**Crystals that contain germanium compared by effective hole mass and refractive index**

Here are 10 crystals that contain germanium, with their effective hole mass and refractive index as calculated with PBEsol using VASP.

| crystal | hole mass (mₑ) | long-wavelength refractive index |
|---|---|---|
| Si5GeC6 (P3m1) | 0.6 | 2.70 |
| Ge2SiN4 (R3m) | 0.7 | 2.51 |
| MgGeO2 (P2_1/m) | 1.0 | 2.16 |
| Si2GeN4 (P2_1/m) | 1.1 | 2.13 |
| MgZn3Ge2O8 (R-3m) | 1.2 | 2.07 |
| Si3GeO8 (P2/m) | 1.2 | 1.91 |
| Si2GeSnO8 (Immm) | 1.3 | 2.00 |
| Ti2GeSnO8 (Cmm2) | 1.6 | 2.47 |
| MgCdGe2O6 (R3) | 2.1 | 2.03 |
| SiGe3O8 (C2) | 2.7 | 1.66 |

Si5GeC6 tops the list for refractive index with 2.70, while SiGe3O8 comes last with 1.66. By and large, the larger the effective hole mass, the lower the refractive index. Not every pair fits. With an effective hole mass of 1.6 mₑ, Ti2GeSnO8 is ahead of MgZn3Ge2O8 at 1.2 mₑ, but its refractive index of 2.47 is higher than the 2.07 of MgZn3Ge2O8. The comparison of MgCdGe2O6 with Si3GeO8 runs against the trend as well. Although MgCdGe2O6 has the larger effective hole mass (2.1 mₑ versus 1.2 mₑ), the refractive index of MgCdGe2O6, at 2.03, is higher than the 1.91 found for Si3GeO8. The 7 crystals that contain oxygen have a mean refractive index of 2.04, the others one of 2.45.

Whether all of these crystals can be made is a question such calculations do not answer, and a few exist only on paper.